Table of net spin moment per atom and band gap for crystals that contain magnesium

For 6 crystals that contain magnesium I calculated the net spin moment per atom and band gap with r2SCAN, running the calculations in GPAW. The table lists the results. The column with the mean atomic mass comes from the formulas, not from the calculations.

\begin{tabular}{lrrr}
\hline
crystal & net moment per atom (μB) & mean atomic mass (u) & band gap (eV) \\
\hline
MgNi2O4 (I4\_1/a) & 0.3 & 29 & 0.2 \\
MgFeO2 (P4/mmm) & 1.0 & 28 & 0.0 \\
MgVN2 (P6\_3/mmc) & 0.2 & 26 & 0.0 \\
KMgNiIO6 (P312) & 0.2 & 34 & 2.4 \\
MgVO3 (Cmcm) & 0.2 & 25 & 1.8 \\
Mg3NiO4 (Pm-3m) & 0.0 & 24 & 2.8 \\
\hline
\end{tabular}

For the 3 crystals that contain nickel, the band gap averages 1.8 eV, against 0.6 eV for the remaining ones. I see a tendency for crystals with a larger net spin moment per atom to have a smaller band gap, with some exceptions. Against this tendency, the band gap of MgNi2O4 (0.2 eV) is larger than that of MgVN2 (0.0 eV), although MgNi2O4 has a larger net spin moment per atom (0.3 μB against 0.2 μB).